Data brief: minimum direct gaps of crystals that contain gallium

Using VASP, PBE0 calculations were carried out for 9 crystals that contain gallium. The table holds their calculated minimum direct gaps. The crystal structures had been relaxed with PBEsol before these calculations. The mean atomic mass in the table was not a calculated result but followed from the formula.

| crystal | minimum direct gap (eV) | mean atomic mass (u) |
|---|---|---|
| YScGaN3 (P3m1) | 3.68 | 40.93 |
| Sc2GaInO6 (P-3m1) | 4.53 | 37.04 |
| Ga2CS (P3m1) | 3.05 | 45.88 |
| YMgGaSnN4 (Pm) | 2.76 | 44.71 |
| AlGa3In2As6 (P3m1) | 1.49 | 76.28 |
| ScAlGaN3 (P3m1) | 4.08 | 30.61 |
| GaInSbP (R3m) | 1.36 | 84.32 |
| ScAl2GaO6 (P-3m1) | 5.90 | 26.46 |
| GaAl3N4 (P3m1) | 5.43 | 25.84 |

In general, the minimum direct gap was smaller where the mean atomic mass was higher. Against this, Sc2GaInO6 had a higher mean atomic mass than ScAlGaN3 (37.04 u and 30.61 u), while its minimum direct gap was larger (4.53 eV and 4.08 eV). Of all entries, ScAl2GaO6 gave the largest minimum direct gap (5.90 eV) and GaInSbP the smallest (1.36 eV).